**Single layers: mean nearest-neighbour distance, energy above the bulk and band gap**

Calculated values of the mean nearest-neighbour distance, energy above the bulk and band gap for 8 single layers are collected in the table. The calculations used PBE+D2 in Quantum ESPRESSO.

\begin{tabular}{lrrr}
\hline
crystal & mean nearest-neighbour distance (Å) & energy above the bulk (J/m²) & band gap (eV) \\
\hline
As2O3 & 1.82 & 0.20 & 3.9 \\
MoS2 & 2.41 & 0.28 & 1.6 \\
MoSe2 & 2.54 & 0.38 & 1.4 \\
MoTeSe & 2.61 & 0.46 & 1.3 \\
NiO2 & 1.88 & 0.35 & 1.2 \\
MoTe2 & 2.74 & 0.50 & 1.1 \\
CoTe2 & 2.57 & 0.80 & 0.0 \\
C & 1.42 & 0.33 & 0.0 \\
\hline
\end{tabular}

For the mean nearest-neighbour distance, the extremes are MoTe2 at 2.74 Å and C at 1.42 Å. On the whole, the energy above the bulk is higher where the mean nearest-neighbour distance is larger. Compare As2O3 with C. The mean nearest-neighbour distance of As2O3 is larger (1.82 Å against 1.42 Å), while its energy above the bulk is lower (0.20 J/m² against 0.33 J/m²). Take MoSe2 (mean nearest-neighbour distance 2.54 Å, energy above the bulk 0.38 J/m²) and CoTe2 (mean nearest-neighbour distance 2.57 Å, energy above the bulk 0.80 J/m²): nearly the same mean nearest-neighbour distance, but clearly different energy above the bulk.